**Crystals of three elements: minimum direct gaps**

The table lists the minimum direct gaps of 6 crystals of three elements, calculated with HSE03 in VASP 6.6.1. The crystal structures were relaxed beforehand with r2SCAN. No calculation is needed for the mean atomic mass, which follows from the formula.

| crystal | structure | mean atomic mass (u) | minimum direct gap (eV) |
|---|---|---|---|
| ScH2F | P4/mmm | 16 | 3.4 |
| MgCo2O4 | Pmmn | 29 | 3.4 |
| TaRuP | half-Heusler | 104 | 2.1 |
| TaRuAs | half-Heusler | 119 | 1.5 |
| TaRuSb | half-Heusler | 135 | 2.4 |
| TaRuBi | half-Heusler | 164 | 1.3 |

Minimum direct gap and mean atomic mass mostly run opposite: a larger minimum direct gap usually means a lower mean atomic mass. This does not hold for TaRuSb and TaRuP. The minimum direct gap of TaRuSb, 2.4 eV, exceeds the 2.1 eV of TaRuP, but the mean atomic mass of TaRuSb is higher: 135 u against 104 u. Along TaRuP 2.1 eV, TaRuAs 1.5 eV, TaRuSb 2.4 eV, TaRuBi 1.3 eV, where one element is replaced by the next in its group, the minimum direct gap goes up and down.